For 10 point defects in crystals that contain zinc, we calculated change in volume per atom, maximum gap near the Fermi level and distance to the site's neighbours with PBEsol, using the unnamed plane-wave code. The results are given in the following table.

```
crystal	crystal structure	defect	change in volume (%)	max. gap near the Fermi level (eV)	mean distance to neighbours (Å)
MgZnGeSnO6	R3	Al-doped, cell of 40 atoms	-0.326	2.2	1.8819
ZnCuAgSnSe4	I-4	Ge-doped, cell of 32 atoms	-1.373	0.2	2.4372
ZnSe2O5	Pbcn	N-doped, cell of 32 atoms	0.157	2.7	1.8237
ZnAlInO4	Imma	Cd-doped, cell of 28 atoms	0.143	1.7	2.1911
ZnMoO4	P2/c	In-doped, cell of 24 atoms	2.700	2.2	2.1539
ZnSe	wurtzite	12.5% As	-0.403	1.0	2.3958
MgZn4O5	C2/m	Sn-doped, cell of 30 atoms	4.821	1.1	2.3247
CaZnO2	P-4m2	Sn-doped, cell of 32 atoms	4.815	0.5	2.2201
MgZn6CdO8	Cm	F-doped, cell of 32 atoms	2.058	0.7	2.2187
Zn2Si2As3P	C2	S-doped, cell of 32 atoms	0.264	0.8	2.3876
```

The largest distance to the site's neighbours in the table belongs to Ge-doped ZnCuAgSnSe4, at 2.4372 Å, and the smallest to N-doped ZnSe2O5, at 1.8237 Å. The maximum gap near the Fermi level and the distance to the site's neighbours tend to move in opposite directions: a larger maximum gap near the Fermi level usually comes with a smaller distance to the site's neighbours. Not every pair follows the rule. For ZnSe with 12.5% As the maximum gap near the Fermi level is 1.0 eV and for Sn-doped CaZnO2 it is 0.5 eV, yet the distance to the site's neighbours of ZnSe with 12.5% As (2.3958 Å) is larger than that of Sn-doped CaZnO2 (2.2201 Å). If the table is split into the 7 crystals that contain oxygen and the remainder, the mean distance to the site's neighbours is 2.1163 Å in the first group and 2.4069 Å in the second.